For 7 crystals that contain lanthanum I calculated the mean nearest-neighbour distance, effective electron mass and minimum direct gap with revTPSS, using VASP 6.6.1, and the following table sets out the results. The mean atomic mass in the table is not a result of the calculations. It follows directly from the formula.

```
crystal    structure  mean nearest-neighbour distance (Å)  mean atomic mass (u)  electron mass (mₑ)  minimum direct gap (eV)
LaAl2BiO6      I-42m                                 2.02                 49.78               0.283                     2.61
La2Sn2O7       Fd-3m                                 2.16                 57.02               0.331                     2.90
Sr2LaNbO6       I4/m                                 2.18                 50.30               0.909                     3.20
LaYAl2O6       P-3m1                                 1.95                 37.78               0.380                     3.69
LaCN2Cl       P2_1/m                                 1.86                 42.88               1.936                     3.73
LaScAl2O6       Imm2                                 1.97                 33.38               1.481                     3.73
LaLuAl2O6       Imm2                                 1.97                 46.38               0.760                     4.36
```

Of the crystals in the table, LaCN2Cl has the largest effective electron mass (1.936 mₑ) and LaAl2BiO6 the smallest (0.283 mₑ). On the whole, crystals with a larger minimum direct gap also have a larger effective electron mass, though the rule is not strict. Compare LaLuAl2O6 and LaCN2Cl. The minimum direct gap is 4.36 eV for LaLuAl2O6 and 3.73 eV for LaCN2Cl, the effective electron mass 0.760 mₑ and 1.936 mₑ. Here the crystal with the larger minimum direct gap has the smaller effective electron mass, contrary to the trend. For LaYAl2O6 and LaScAl2O6 the minimum direct gap is nearly the same, 3.69 eV and 3.73 eV, whereas the effective electron mass is clearly different, 0.380 mₑ and 1.481 mₑ.